In MACE, with MACE-MPA-0, the shear modulus and Debye temperature were calculated for 7 crystals that contain phosphorus, and the table reports the results. The column of mean atomic mass needs no calculation, since it follows from the formula.

```
crystal,shear modulus (GPa),mean atomic mass (u),elastic Debye temperature (K)
Ta6As5P (P-62m),118,124.27,403
TaP4 (P4/mmm),69,60.97,436
In3AsP2 (Imm2),26,80.22,257
AlSb3As2P2 (Pm),15,75.51,198
Ga2In2SbAs2P (Pm),24,83.96,242
Ga2PN (Pmn2_1),36,46.11,361
AlGaPN (Pmn2_1),43,35.42,449
```

Of all entries, AlGaPN shows the highest Debye temperature and AlSb3As2P2 the lowest, with 449 K and 198 K respectively. The shear modulus and the Debye temperature tend to rise together: crystals with a higher shear modulus mostly show a higher Debye temperature. With a shear modulus of 118 GPa, Ta6As5P exceeds AlGaPN (43 GPa) in this respect, yet the Debye temperature of Ta6As5P, 403 K, is lower than that of AlGaPN, 449 K. Averaged over the 4 crystals that contain arsenic, the Debye temperature comes to 275 K. For the others the mean is 415 K.